For this sheet I ran vdW-DF-cx calculations in SIESTA 5.4.2 on 17 crystals of space group P4/mmm. The table gives the resulting density and volume per atom. The mean atomic mass is not a result of my calculations. It follows directly from the formula.

<table>
<tr><th>crystal</th><th>mean atomic mass (u)</th><th>density (g/cm³)</th><th>volume per atom (Å³)</th></tr>
<tr><td>TaNbW2</td><td>160.4</td><td>16.0</td><td>16.62</td></tr>
<tr><td>RhIr</td><td>147.6</td><td>17.7</td><td>13.87</td></tr>
<tr><td>SnPbTe2</td><td>145.3</td><td>7.2</td><td>33.41</td></tr>
<tr><td>NbIr</td><td>142.6</td><td>15.1</td><td>15.67</td></tr>
<tr><td>Lu2SeS</td><td>115.2</td><td>9.3</td><td>20.47</td></tr>
<tr><td>Mg2AgAu</td><td>88.4</td><td>8.3</td><td>17.74</td></tr>
<tr><td>TaNbP2</td><td>84.0</td><td>8.7</td><td>16.05</td></tr>
<tr><td>NaBiS2</td><td>74.0</td><td>5.3</td><td>23.26</td></tr>
<tr><td>Ba2TiPbO6</td><td>62.6</td><td>7.2</td><td>14.33</td></tr>
<tr><td>Ni2Cu3</td><td>61.6</td><td>9.3</td><td>10.97</td></tr>
<tr><td>Ba2HfTiO6</td><td>59.7</td><td>7.3</td><td>13.58</td></tr>
<tr><td>WMoO6</td><td>47.0</td><td>5.6</td><td>13.89</td></tr>
<tr><td>Al3Ni2</td><td>39.7</td><td>5.1</td><td>12.95</td></tr>
<tr><td>ScGaN2</td><td>35.7</td><td>5.5</td><td>10.68</td></tr>
<tr><td>Sc5InN6</td><td>35.3</td><td>5.1</td><td>11.58</td></tr>
<tr><td>LiCdH2</td><td>30.3</td><td>4.3</td><td>11.59</td></tr>
<tr><td>ScAlN2</td><td>25.0</td><td>4.1</td><td>10.06</td></tr>
</table>

Crystals with a larger volume per atom mostly have a higher mean atomic mass as well. I note an exception in NaBiS2 and RhIr: NaBiS2 has the larger volume per atom (23.26 Å³, against 13.87 Å³ for RhIr), while its mean atomic mass of 74.0 u is lower than the 147.6 u of RhIr. I find the largest volume per atom for SnPbTe2 (33.41 Å³) and the smallest for ScAlN2 (10.06 Å³). The mean volume per atom is 10.77 Å³ among the 3 crystals that contain nitrogen and 16.74 Å³ among the others.